**Elastic constant C12 and formation energy of crystals of three elements**

The table below lists the elastic constant C12 and formation energy of 20 crystals of three elements, all calculated with MACE-MPA-0 in MACE.

```
crystal            C12 (GPa)  formation energy (eV/atom)
In5Cu6Ag (P3m1)         57.7                      0.1940
Mg2Pb3As3 (P4mm)        36.8                      0.0064
AlNiCu2 (R3m)           93.0                     -0.1052
Ti2NbAl3 (P-3m1)       123.5                     -0.2672
NbRuN2 (P-6)           388.3                     -0.3512
CoMo6Se8 (R-3)          21.0                     -0.3811
Al2CoCu (Heusler)      148.0                     -0.3844
ZrHfB2 (P4/mmm)        152.9                     -0.4082
Mo2AsP (P-6m2)         101.9                     -0.4481
Nb2SbC (P6_3/mmc)      133.0                     -0.4633
PdGeO2 (P4/mmm)        172.4                     -0.4807
TaMo3N4 (P-6m2)        257.4                     -0.5456
Al6Ni5Rh (P4/mmm)      148.5                     -0.7255
La3In4I (I4/mcm)        27.0                     -0.7334
ZnCu2O3 (P-3m1)        206.2                     -0.8022
LiGaSe2 (I-42d)         18.6                     -0.9265
Y2InN3 (P-3m1)          93.9                     -1.0633
Hf2Ti2N3 (R3m)         133.7                     -1.5450
Mg4Zn3O7 (R-3m)        100.2                     -2.2346
LuYO3 (P3m1)           148.3                     -3.7018
```

Of all the crystals here, LuYO3 has the lowest formation energy, -3.7018 eV/atom, and In5Cu6Ag the highest, 0.1940 eV/atom. Sorting by elastic constant C12 tells little about formation energy. The two look unrelated in this set.